Calculated maximum atomic spin moment and density of states near the Fermi level for crystals of space group P6/mmm

Here we list maximum atomic spin moment and density of states near the Fermi level for 12 crystals of space group P6/mmm. The calculations used r2SCAN and were run in VASP 6.6.1. The structures used here come from an earlier relaxation with PBE. The column for mean atomic mass is taken from the formula. No calculation was needed for it.

```
crystal   max. spin moment of an atom (μB)  DOS within 0.2 eV of the Fermi level (states/eV per atom)  mean atomic mass (u)
ScCo3P2                               0.08                                                      0.508                  47.3
LuCo3P2                               0.12                                                      0.517                  69.0
HfCo3P2                               0.43                                                      0.653                  69.5
LaFe3Sn2                              2.78                                                      0.680                  90.6
ZrCo3P2                               0.43                                                      0.688                  55.0
LaNi5                                 0.47                                                      0.729                  72.1
ScNi5                                 0.49                                                      0.759                  56.4
LuNi5                                 0.48                                                      0.776                  78.1
LaOs3Pb2                              0.84                                                      0.891                 187.3
LuRu5                                 1.21                                                      0.965                 113.4
DyGa2                                 4.74                                                      1.199                 100.6
LaCo5                                 1.75                                                      1.334                  72.3
```

The table shows a trend. Where the density of states near the Fermi level is higher, the maximum atomic spin moment is mostly larger. Compare LuNi5 and LaFe3Sn2. LuNi5 has the higher density of states near the Fermi level, 0.776 states/eV per atom against 0.680 states/eV per atom. But its maximum atomic spin moment is smaller, 0.48 μB against 2.78 μB. Among these crystals, the maximum atomic spin moment of DyGa2 is largest, at 4.74 μB. The maximum atomic spin moment of ScCo3P2 is smallest, at 0.08 μB. 4 crystals in the table contain phosphorus. Their mean maximum atomic spin moment is 0.27 μB, against 1.59 μB for the rest.